**Fermi velocity and density of states near the Fermi level computed for a set of crystals that contain tin**

This table holds the Fermi velocity and density of states near the Fermi level for 9 crystals that contain tin. None of it is measured: the numbers were computed with PBEsol+SOC, using Elk. We did not relax the structures again here. They come from an earlier relaxation with r2SCAN. The mean atomic mass column is taken from the formula, not from any of the runs.

| crystal | structure | mean Fermi velocity (×10⁵ m/s) | mean atomic mass (u) | DOS within 0.2 eV of the Fermi level (states/eV per atom) |
|---|---|---|---|---|
| HfPt2Sn | Heusler | 6.29 | 171.84 | 0.520 |
| CuAg2Sn | Heusler | 11.52 | 99.50 | 0.224 |
| Ni2CuSn | Heusler | 6.10 | 74.91 | 0.550 |
| Sn2C | antifluorite | 7.00 | 83.14 | 0.269 |
| Co2CuSn | Heusler | 2.44 | 75.03 | 0.869 |
| AuSn | NiAs type | 11.05 | 157.84 | 0.342 |
| CuAu2Sn | Heusler | 8.75 | 144.05 | 0.274 |
| HfNi2Sn | Heusler | 3.93 | 103.65 | 0.543 |
| CuPd2Sn | Heusler | 8.94 | 98.77 | 0.393 |

Of all the entries, CuAg2Sn has the highest Fermi velocity, at 11.52 ×10⁵ m/s, and Co2CuSn has the lowest, at 2.44 ×10⁵ m/s. If you sort by density of states near the Fermi level, you will see the Fermi velocity fall as the density of states near the Fermi level rises for most of the crystals, though not for every one. An exception to watch for is AuSn. Its density of states near the Fermi level of 0.342 states/eV per atom is above the 0.269 states/eV per atom of Sn2C, and still its Fermi velocity (11.05 ×10⁵ m/s) is higher than that of Sn2C (7.00 ×10⁵ m/s).